### Calculated values of net spin moment per atom, density of states near the Fermi level and Fermi velocity for a set of crystals of the CsCl type

For this table we calculated the net spin moment per atom, density of states near the Fermi level and Fermi velocity of 12 crystals of the CsCl type, using WC as implemented in FLEUR. Structure relaxation was done in an earlier step, using PBEsol.

<table>
<tr><th>crystal</th><th>net moment per atom (μB)</th><th>DOS within 0.2 eV of the Fermi level (states/eV per atom)</th><th>mean Fermi velocity (×10⁵ m/s)</th></tr>
<tr><td>MnPt</td><td>2.2</td><td>0.616</td><td>5.6</td></tr>
<tr><td>MnCo</td><td>2.0</td><td>0.882</td><td>3.3</td></tr>
<tr><td>FePt</td><td>1.7</td><td>1.353</td><td>3.2</td></tr>
<tr><td>CoRu</td><td>0.8</td><td>1.649</td><td>3.2</td></tr>
<tr><td>MnFe</td><td>1.5</td><td>1.126</td><td>3.1</td></tr>
<tr><td>MnZn</td><td>1.4</td><td>0.504</td><td>3.1</td></tr>
<tr><td>FePd</td><td>1.7</td><td>1.433</td><td>2.9</td></tr>
<tr><td>CoW</td><td>0.8</td><td>1.799</td><td>2.9</td></tr>
<tr><td>CoPd</td><td>1.1</td><td>1.598</td><td>2.5</td></tr>
<tr><td>CoSn</td><td>0.3</td><td>1.010</td><td>2.4</td></tr>
<tr><td>CoNi</td><td>1.1</td><td>1.762</td><td>2.2</td></tr>
<tr><td>ZnCo</td><td>0.3</td><td>1.462</td><td>2.1</td></tr>
</table>

On the whole, Fermi velocity and net spin moment per atom rise together here: a higher Fermi velocity usually comes with a larger net spin moment per atom. One exception is CoRu. Its Fermi velocity is higher than that of FePd (3.2 ×10⁵ m/s against 2.9 ×10⁵ m/s), yet its net spin moment per atom is smaller (0.8 μB against 1.7 μB). CoW and CoNi also go against the tendency: CoW has the higher Fermi velocity of the two (2.9 ×10⁵ m/s against 2.2 ×10⁵ m/s), yet its net spin moment per atom is smaller (0.8 μB against 1.1 μB). Of the crystals in the table, 4 contain manganese. Their mean net spin moment per atom is 1.8 μB, while the rest average 1.0 μB.